Computed surface energy, mean nearest-neighbour distance, work function and density of states near the Fermi level of films that contain nickel

The surface energy, mean nearest-neighbour distance, work function and density of states near the Fermi level shown here for 17 films that contain nickel come from r2SCAN calculations run in VASP.

```
crystal         crystal structure    film  surface energy (J/m²)  mean nearest-neighbour distance (Å)  work function (eV)  DOS within 0.2 eV of the Fermi level (states/eV per atom)
NiPdSi2(010)               Pmn2_1  10.7 Å                  1.774                                 2.33                 4.8                                                      0.301
CoNiSiGe(010)              Pmc2_1  11.6 Å                  2.153                                 2.26                 4.3                                                      0.326
NiSi(001)                    Pnma  13.8 Å                  2.041                                 2.26                 4.5                                                      0.377
NiIrSiGe(110)                Pmm2   6.8 Å                  1.019                                 2.37                 4.7                                                      0.390
NiIrSi4(11-20)               R-3m   5.9 Å                  1.485                                 2.32                 4.9                                                      0.436
NiAs2(001)                   Pnnm   8.9 Å                  1.153                                 2.28                 5.0                                                      0.468
ZnNi(110)                  P4/mmm   3.8 Å                  1.776                                 2.43                 4.5                                                      0.512
AlNiCu(110)                  I4mm   4.1 Å                  1.644                                 2.40                 4.7                                                      0.530
AlNi(100)                    C2/m  16.0 Å                  2.127                                 2.43                 4.5                                                      0.547
Ni2B(101)                  I4/mcm   8.0 Å                  2.491                                 2.04                 4.9                                                      0.585
NiSe(10-10)             NiAs type  12.7 Å                  0.538                                 2.45                 5.2                                                      0.610
NbAlNi2(110)              Heusler   8.4 Å                  2.106                                 2.47                 4.3                                                      0.738
NiGe(010)                    Pnma   3.5 Å                  1.334                                 2.35                 5.0                                                      0.740
NiRuMo(001)                  C2/m  12.0 Å                  3.078                                 2.52                 4.8                                                      1.032
Zr2Ni(101)                 I4/mcm   8.0 Å                  1.858                                 2.61                 3.5                                                      1.147
Ni3Ge(111)             Cu3Au type   4.1 Å                  1.765                                 2.44                 4.9                                                      1.413
NiRu(110)                  P4/mmm   9.0 Å                  2.815                                 2.51                 4.9                                                      1.425
```

As a rule, a higher density of states near the Fermi level goes with a larger mean nearest-neighbour distance in this table, though not in every case. Against the tendency, Ni2B(101) has a higher density of states near the Fermi level than NiIrSiGe(110) (0.585 states/eV per atom against 0.390 states/eV per atom) and still a mean nearest-neighbour distance that is smaller, 2.04 Å against 2.37 Å.